Calculated with PBEsol in VASP 6.6.1, the effective hole mass and electronic permittivity of 15 crystals that contain cadmium are listed here.

| crystal | structure | hole mass (mₑ) | electronic relative permittivity |
|---|---|---|---|
| Na2Cd3S4 | P-43m | 0.446 | 5.36 |
| ZnBeCdTe3 | Cc | 0.234 | 8.52 |
| CaCdC2O6 | R-3 | 1.944 | 3.08 |
| Na2CdSiS4 | I-42m | 1.261 | 4.35 |
| KLiCdTe2 | I-4m2 | 0.353 | 6.33 |
| Cd2As2O7 | C2/m | 1.607 | 3.87 |
| Na4MgCdCl8 | P2/m | 1.528 | 2.88 |
| MgCdSeS | Pmm2 | 0.381 | 5.50 |
| Sr3CdF8 | Pm-3m | 3.466 | 2.41 |
| Mg3ZnCd2Se3S3 | P31m | 0.345 | 5.57 |
| CdF2 | P3_121 | 1.694 | 3.15 |
| Cd2MoSiO7 | Cm | 3.314 | 4.21 |
| MgCdGe2O6 | R3 | 2.122 | 4.11 |
| CdF2 | P6_222 | 1.986 | 1.76 |
| AlCdNO | Pmc2_1 | 1.053 | 5.28 |

- The highest electronic permittivity is that of ZnBeCdTe3, at 8.52, and the lowest is that of CdF2 (P6_222), at 1.76.
- Effective hole mass and electronic permittivity tend to move in opposite directions in this table.
- Cd2MoSiO7 and Na4MgCdCl8 go against this tendency. The effective hole mass of Cd2MoSiO7 is 3.314 mₑ and that of Na4MgCdCl8 is 1.528 mₑ, but the electronic permittivity of Cd2MoSiO7, 4.21, is higher than that of Na4MgCdCl8, 2.88.
- Mean electronic permittivity: 2.44 for the 3 crystals that contain fluorine, 4.92 for the others.